Using GPAW 26.7.0 with LDA, we calculated the band gaps of 10 crystals that contain oxygen, and the results are collected in the table. Structures used here were relaxed beforehand with PBE. Unlike the other columns, the mean atomic mass comes directly from the formula, not from calculation.

```
crystal	mean atomic mass (u)	band gap (eV)
BaNaHfBiO6 (F-43m)	64.38	1.2
ZrHf3O8 (P-1)	62.89	4.3
LaAl2BiO6 (P-3m1)	49.78	2.1
HfTiO4 (P-4m2)	48.39	2.3
Zr3HfO8 (Pmm2)	48.35	4.0
LiTaO3 (R3c)	47.18	3.6
WMoO6 (P2_1/m)	46.97	0.0
HfNbGe2O8 (P-4m2)	45.39	0.0
Sr2TiNbO6 (P4/mmm)	41.20	0.0
ZnCuO2 (P3m1)	40.23	0.0
```

Crystals with a larger band gap mostly have a higher mean atomic mass as well, though not without exceptions. For Zr3HfO8 (band gap 4.0 eV, mean atomic mass 48.35 u) and BaNaHfBiO6 (band gap 1.2 eV, mean atomic mass 64.38 u), the tendency fails: the larger band gap belongs to Zr3HfO8, yet its mean atomic mass is lower.